Here 9 crystals of two elements are listed with effective hole mass and isotopically pure lattice thermal conductivity at 300 K. These values were calculated in VASP 6.6.1 with PBEsol.

```
crystal              hole mass (mₑ)  lattice thermal conductivity at 300 K, single isotopes (W/(m K))
MgTe (rock salt)               0.44                                                               5.8
BaSe (rock salt)               0.46                                                               8.4
MgTe2 (Pa-3)                   0.60                                                               3.4
Li2S (antifluorite)            0.70                                                              13.8
MgSe2 (Pa-3)                   0.71                                                               6.1
SnS2 (Fd-3m)                   0.81                                                               6.3
SbO2 (C2/c)                    1.27                                                               8.5
SnO2 (rutile)                  1.37                                                              40.4
CO2 (P4_12_12)                 1.40                                                              46.1
```

A larger effective hole mass mostly goes with a higher isotopically pure lattice thermal conductivity at 300 K. This is a tendency, not a strict rule. The tendency fails for MgSe2 and BaSe. The effective hole mass is 0.71 mₑ for MgSe2 and 0.46 mₑ for BaSe. The isotopically pure lattice thermal conductivity at 300 K is 6.1 W/(m K) for MgSe2 and 8.4 W/(m K) for BaSe, so that of MgSe2 is lower. Another departure from the tendency involves SnS2 and Li2S. Of the two, SnS2 has the larger effective hole mass (0.81 mₑ versus 0.70 mₑ). Its isotopically pure lattice thermal conductivity at 300 K is lower, however, with 6.3 W/(m K) versus 13.8 W/(m K) for Li2S. Split the table by whether the crystals contain oxygen. The 3 that do have a mean isotopically pure lattice thermal conductivity at 300 K of 31.7 W/(m K). The others have a mean of 7.3 W/(m K). Of the crystals in the table, CO2 has the highest isotopically pure lattice thermal conductivity at 300 K, at 46.1 W/(m K). The lowest isotopically pure lattice thermal conductivity at 300 K belongs to MgTe2, at 3.4 W/(m K).